### Table of net spin moment per atom and band gap on the k-point mesh for crystals that contain oxygen

For 9 crystals that contain oxygen, the net spin moment per atom and band gap on the k-point mesh were calculated with r2SCAN using VASP, and the results are collected in the following table. The crystal structures were relaxed beforehand with a different method, PBE+U. Zero stands for any gap under 0.1 eV.

\begin{tabular}{lrr}
\hline
crystal & net moment per atom (μB) & gap on the k-point mesh (eV) \\
\hline
Rb2K4Cr2O7 (P2\_1/c) & 0.00 & 1.6 \\
Rb4Cr2O5 (Cm) & 0.00 & 1.3 \\
VAgO2 (P4\_12\_12) & 0.49 & 0.0 \\
Na2V6O15 (Cm) & 0.09 & 0.0 \\
MnCrO3 (Pna2\_1) & 1.40 & 0.0 \\
KMnCrO4 (Pnma) & 0.86 & 0.0 \\
CoTeO4 (P2\_1/c) & 0.00 & 0.2 \\
KMn3Cr4O12 (Im-3) & 1.10 & 0.0 \\
TaMnTlO4 (P4\_322) & 0.00 & 2.0 \\
\hline
\end{tabular}

The net spin moment per atom and the band gap on the k-point mesh tend to move in opposite directions: most crystals with a larger net spin moment per atom have a smaller band gap on the k-point mesh. The mean net spin moment per atom is 0.84 μB among the 4 crystals that contain manganese and 0.12 μB among those that do not.